For 9 films that contain phosphorus, I calculated the ionisation energy, band gap, mean nearest-neighbour distance and electron affinity with PBE in Quantum ESPRESSO. The results are in the table below.

\begin{tabular}{lrrrrrr}
\hline
crystal & crystal structure & film & ionisation energy (eV) & band gap (eV) & mean nearest-neighbour distance (Å) & electron affinity (eV) \\
\hline
BP(110) & zinc blende & 20.9 Å & 5.5 & 0.374 & 1.95 & 5.1 \\
In2SbP(11-20) & R3m & 6.7 Å & 4.9 & 0.449 & 2.64 & 4.4 \\
In2B2AsP3(11-20) & – & 7 Å, As at the surface & 4.8 & 0.497 & 2.12 & 4.3 \\
Al5As4P(11-20) & R3m & 8.0 Å & 5.4 & 1.196 & 2.43 & 4.2 \\
Si2P2O(010) & Cmc2\_1 & 9.5 Å & 5.2 & 1.074 & 1.88 & 4.2 \\
AlIn4P5(11-20) & R3m & 8.3 Å & 5.4 & 1.416 & 2.49 & 3.9 \\
GaInAsP(010) & Cm & 8.3 Å & 5.1 & 1.164 & 2.45 & 3.9 \\
AlGa4P5(100) & I-4m2 & 3.9 Å & 5.7 & 1.966 & 2.30 & 3.7 \\
CaCuP(11-20) & P6\_3/mmc & 8.1 Å & 3.7 & 0.740 & 2.46 & 2.9 \\
\hline
\end{tabular}

The largest electron affinity belongs to BP(110) (5.1 eV), and the smallest electron affinity to CaCuP(11-20) (2.9 eV). The band gap and the electron affinity tend to move in opposite directions: crystals with a larger band gap mostly show a smaller electron affinity. This does not hold for Al5As4P(11-20) and CaCuP(11-20). The band gap of Al5As4P(11-20) is larger, at 1.196 eV against 0.740 eV, but its electron affinity is larger, at 4.2 eV against 2.9 eV.